A table of Young's modulus, longitudinal speed of sound, phonon-limited electron mobility at 300 K and transverse speed of sound for crystals of three elements

Calculations with r2SCAN in VASP supply the Young's modulus, longitudinal speed of sound, phonon-limited electron mobility at 300 K and transverse speed of sound of 6 crystals of three elements, which the following table sets side by side. For the mobility, the bands were fitted to HSE06 in VASP, and the electron–phonon couplings come from a GGA in Quantum ESPRESSO.

| crystal | Young's modulus (GPa) | longitudinal speed of sound (km/s) | electron mobility at 300 K (cm²/(V s)) | transverse speed of sound (km/s) |
|---|---|---|---|---|
| Zr2N2O (I4/mmm) | 112.77 | 7.087 | 189.3 | 3.11 |
| Mg2TeSe (P-4m2) | 41.90 | 4.250 | 288.4 | 2.10 |
| AlGa2P3 (P3m1) | 138.35 | 6.804 | 324.8 | 3.97 |
| MgCdSe2 (R3m) | 44.50 | 4.051 | 416.7 | 1.92 |
| InAlN2 (Pmc2_1) | 221.46 | 7.222 | 744.7 | 3.95 |
| AlGa2As3 (P3m1) | 117.56 | 5.387 | 5786.5 | 3.17 |

Crystals with a higher longitudinal speed of sound mostly have a higher Young's modulus as well. With a longitudinal speed of sound of 7.087 km/s, Zr2N2O outranks AlGa2P3 at 6.804 km/s. Its Young's modulus, however, comes out lower: 112.77 GPa for Zr2N2O against 138.35 GPa for AlGa2P3. No crystal here has a longitudinal speed of sound above that of InAlN2, 7.222 km/s, and none falls below that of MgCdSe2, 4.051 km/s.